Calculations with r2SCAN in VASP were carried out for 12 crystals of space group I4/mmm that contain oxygen. The resulting band gaps are summarized in the table. The crystal structures had previously been relaxed with PBE. The column of mean atomic masses is given by the formula of each crystal rather than by the calculations.

| crystal | mean atomic mass (u) | band gap (eV) |
|---|---|---|
| Sr2TiO4 | 41.01 | 2.344 |
| Sr2MoO4 | 47.88 | 0.000 |
| NaAgO | 48.95 | 1.552 |
| CrReW2O12 | 49.87 | 0.000 |
| KAgO | 54.32 | 1.797 |
| Na2HgO2 | 55.71 | 2.075 |
| ZnCd4O5 | 59.50 | 0.000 |
| Sr2IrO4 | 61.64 | 0.000 |
| Ta2O5 | 63.13 | 2.068 |
| Ba2SnO4 | 65.34 | 3.018 |
| RbAgO | 69.78 | 1.746 |
| CsAgO | 85.59 | 1.789 |

When the crystals are compared by band gap, no consistent pattern in the mean atomic mass emerges. The mean atomic mass of KAgO is 54.32 u, that of CsAgO is 85.59 u, although their band gaps are close, at 1.797 eV and 1.789 eV.